**Lattice parameter a, minimum direct gap and density in crystals of space group P-6**

For 6 crystals of space group P-6 I computed the lattice parameter a, minimum direct gap and density using PBEsol as implemented in Quantum ESPRESSO. The values are collected below.

| crystal | a (Å) | minimum direct gap (eV) | density (g/cm³) |
|---|---|---|---|
| NaScF4 | 5.83 | 6.06 | 3.776 |
| La2I3Br3 | 8.28 | 2.64 | 5.529 |
| La2Br3Cl3 | 7.66 | 3.60 | 4.655 |
| Si3Ge3N8 | 7.84 | 3.18 | 4.317 |
| LaYH6O6 | 6.38 | 3.70 | 4.272 |
| La2Br3F3 | 7.02 | 3.64 | 5.591 |

In this set the minimum direct gap is smallest for La2I3Br3 (2.64 eV) and largest for NaScF4 (6.06 eV). Every crystal ranks in lattice parameter a exactly opposite to its rank in minimum direct gap. The 3 crystals that contain bromine have a mean minimum direct gap of 3.29 eV, the others one of 4.31 eV.